In a series of VASP 6.6.1 calculations with optB86b-vdW, the minimum direct gaps were determined for 11 crystals that contain sulfur, and the table summarizes the outcome. The structures used here were not relaxed in the present calculations but had previously been relaxed with PBE. The mean atomic mass is included for comparison. It follows from the formula and is not an outcome of the calculations.

\begin{tabular}{lrr}
\hline
crystal & mean atomic mass (u) & minimum direct gap (eV) \\
\hline
InBiTeS2 (Imm2) & 103 & 1.4 \\
InSbTeS2 (Imm2) & 86 & 0.3 \\
In8TeSeS6 (Cm) & 82 & 1.4 \\
InAsTeS2 (Imm2) & 76 & 0.3 \\
CdS (P6\_3mc) & 72 & 0.9 \\
ZnCdSeS (Pmm2) & 72 & 0.8 \\
ScInTeS2 (Imm2) & 70 & 1.6 \\
Sn2SeS3 (Ima2) & 69 & 0.8 \\
In2S3 (R-3c) & 65 & 0.4 \\
Nb2S5 (C2) & 49 & 0.7 \\
MgS (P6\_3mc) & 28 & 3.4 \\
\hline
\end{tabular}

The values of mean atomic mass give no useful indication of the minimum direct gap within this set of crystals.